Lattice parameter c and density of crystals of space group P4/mbm that contain boron

Below are the lattice parameter c and density of 10 crystals of space group P4/mbm that contain boron. They were calculated with r2SCAN. The program was VASP.

| crystal | c (Å) | density (g/cm³) |
|---|---|---|
| ScB2C2 | 3.285 | 3.3 |
| YB4 | 4.019 | 4.3 |
| LaB2C2 | 3.990 | 5.3 |
| LuB2C2 | 3.453 | 7.5 |
| Nb3B2 | 3.291 | 7.9 |
| NiPdB | 4.546 | 9.5 |
| TaNb2B2 | 3.304 | 10.2 |
| Hf3B2 | 3.491 | 12.8 |
| FeRe2B2 | 3.436 | 15.1 |
| RuRe2B2 | 3.633 | 15.2 |

- No crystal in the table has a density above that of RuRe2B2, which is 15.2 g/cm³. None has a density below that of ScB2C2, which is 3.3 g/cm³.
- Knowing the density of a crystal here says little about its lattice parameter c.
- The mean density is 5.4 g/cm³ for the 3 crystals that contain carbon. It is 10.7 g/cm³ for all other crystals.